# Mean nearest-neighbour distance, energy above the bulk and net spin moment per atom for a set of sheets that contain tellurium

For 6 sheets that contain tellurium, the mean nearest-neighbour distance, energy above the bulk and net spin moment per atom below were calculated with PBE+D3(BJ) in VASP.

| crystal | form | mean nearest-neighbour distance (Å) | energy above the bulk (J/m²) | net moment per atom (μB) |
|---|---|---|---|---|
| VMoTeS3 | single layer | 2.4173 | 0.621 | 0.0 |
| CeTe3 | 2 layers | 3.1532 | 0.548 | 0.2 |
| HfVTe2Se2 | single layer | 2.6223 | 0.531 | 0.2 |
| MnFeTeSe | 3 layers | 2.4325 | 0.640 | 0.9 |
| Fe4Te3Se | single layer | 2.4709 | 0.570 | 0.9 |
| FeTe | 2 layers | 2.5531 | 0.624 | 1.0 |

- Of these, MnFeTeSe has the highest energy above the bulk (0.640 J/m²) and HfVTe2Se2 the lowest energy above the bulk (0.531 J/m²).
- As a tendency, the mean nearest-neighbour distance is smaller where the energy above the bulk is higher.
- Compare CeTe3 and HfVTe2Se2: CeTe3 has the higher energy above the bulk (0.548 J/m², 0.531 J/m²), but the larger mean nearest-neighbour distance (3.1532 Å, 2.6223 Å).
- Split the table: 3 crystals contain iron, with a mean energy above the bulk of 0.611 J/m². The others average 0.567 J/m².